## Substitution energy and gap between filled and empty levels across point defects in crystals that contain chromium

This covers 9 point defects in crystals that contain chromium. The substitution energy and gap between filled and empty levels in the table were all obtained from PBE calculations in Quantum ESPRESSO.

```
crystal    crystal structure                                                             defect  substitution energy (eV)  gap between filled and empty levels (eV)
CrCuGe2O6                 R3                                         Ti-doped, cell of 40 atoms                    -2.410                                      0.00
LaCrO3                  R-3c                                         Ni-doped, cell of 30 atoms                     3.188                                      0.00
CrInH2O4                  Pm                                         Hg-doped, cell of 32 atoms                     3.501                                      0.00
NaCrO2                  C2/m                                         Cd-doped, cell of 32 atoms                     3.450                                      0.09
CrF3                    R-3c                                          S-doped, cell of 32 atoms                     4.331                                      0.83
ZnCr2S4               spinel                                         Mg-doped, cell of 28 atoms                    -1.110                                      0.33
TaCrO4                  Cmmm  Sn-doped, −3% biaxial strain in the (001) plane, cell of 24 atoms                     4.390                                      0.00
ZnCr2O4             I4_1/amd                                          H-doped, cell of 28 atoms                     4.533                                      0.28
CrCl3                      –                                  Mg-doped, sheet, cell of 32 atoms                    -0.872                                      0.00
```

Comparing the gap between filled and empty levels with the substitution energy across the table, there is no clear pattern. The substitution energy ranges from -2.410 eV for Ti-doped CrCuGe2O6 up to 4.533 eV for H-doped ZnCr2O4.